# Calculated minimum optical phonon frequency, bulk modulus and elastic constant C33 of crystals that contain tungsten

The minimum optical phonon frequency, bulk modulus and elastic constant C33 of the 13 crystals that contain tungsten in the following table are calculated values, obtained with PET-OMAD-S as implemented in UPET 0.3.1.

| crystal | structure | min. optical phonon at Γ (cm⁻¹) | bulk modulus (GPa) | C33 (GPa) |
|---|---|---|---|---|
| Ta2WMo2C5 | P3m1 | 81 | 310.50 | 702.4 |
| W5MoN6 | P3m1 | 38 | 293.37 | 658.8 |
| TaNbWC3 | I4mm | 77 | 311.40 | 589.4 |
| W2SiC | P4/mmm | -128 | 260.73 | 497.7 |
| Al2W5Mo | P-4m2 | 116 | 244.45 | 479.1 |
| Nb6WP5C2 | P3m1 | 62 | 210.48 | 446.9 |
| W4Mo3 | I4/mmm | 77 | 281.52 | 442.0 |
| TaW2 | I4/mmm | 154 | 250.68 | 358.2 |
| V4W3 | I4/mmm | 52 | 218.83 | 327.7 |
| TaWGe | P3m1 | 58 | 164.42 | 291.0 |
| ZrAlWC | P-6m2 | 65 | 161.08 | 266.6 |
| Ti2NbAl10W3 | P4mm | 61 | 138.59 | 224.4 |
| LiW6Se8 | R-3 | -92 | 55.22 | 132.4 |

The bulk modulus and the elastic constant C33 tend to rise together: where the bulk modulus is higher, the elastic constant C33 is mostly higher too. W4Mo3 and Al2W5Mo go against this: W4Mo3 has the higher bulk modulus of the two (281.52 GPa against 244.45 GPa), yet its elastic constant C33 is lower (442.0 GPa against 479.1 GPa).

The phonon frequencies are listed with imaginary values written as negative numbers, so any negative entry shows that the structure is unstable in this form. Calculations of this kind do not show whether all of these crystals can actually be made, and some of them exist only on paper.